# Computed substitution energy, distance to the site's neighbours and change in volume per atom for point defects in crystals that contain silicon

For this numerical experiment the substitution energy, distance to the site's neighbours and change in volume per atom of 9 point defects in crystals that contain silicon were calculated with r2SCAN, using VASP, and the results are collected in the following table.

| crystal | crystal structure | defect | substitution energy (eV) | mean distance to neighbours (Å) | change in volume (%) |
|---|---|---|---|---|---|
| MgSiN2 | R-3m | Au-doped, cell of 28 atoms | 7.5 | 2.2722 | 4.1 |
| Ti3Co3SiGe2 | P-6 | Pb-doped, cell of 27 atoms | 2.2 | 2.6831 | 3.3 |
| TaSiAs | P4/nmm | Mn-doped, cell of 24 atoms | 1.7 | 2.6654 | -0.5 |
| Si | I4_1/amd | Sb-doped, cell of 48 atoms | 0.7 | 2.7956 | 2.2 |
| Si3Ge3C2 | P3m1 | Al-doped, cell of 32 atoms | 0.5 | 2.3299 | -0.1 |
| ScTaSiGeO8 | I-4m2 | Zr-doped, cell of 48 atoms | 0.5 | 2.2176 | 1.4 |
| Si5Ge6Sn | Pm | Al-doped, cell of 24 atoms | 0.2 | 2.4510 | 0.8 |
| HfSi2 | Cmcm | Al-doped, cell of 30 atoms | -0.1 | 2.7174 | 0.4 |
| SrAg2Si2 | I4/mmm | Y-doped, cell of 25 atoms | -0.5 | 3.3153 | -1.9 |

- As a rule, though not without exceptions, the crystals with a larger change in volume per atom are also those with a higher substitution energy.
- One pair that departs from this trend is Al-doped Si5Ge6Sn and Mn-doped TaSiAs. Although the change in volume per atom of Al-doped Si5Ge6Sn is larger (0.8 % compared with -0.5 %), its substitution energy of 0.2 eV is lower than the 1.7 eV found for Mn-doped TaSiAs.
- The substitution energy of Au-doped MgSiN2, 7.5 eV, is the highest in the set, whereas that of Y-doped SrAg2Si2, -0.5 eV, is the lowest.

Each defect is taken as neutral, and its energy is counted for atoms exchanged with the pure elements.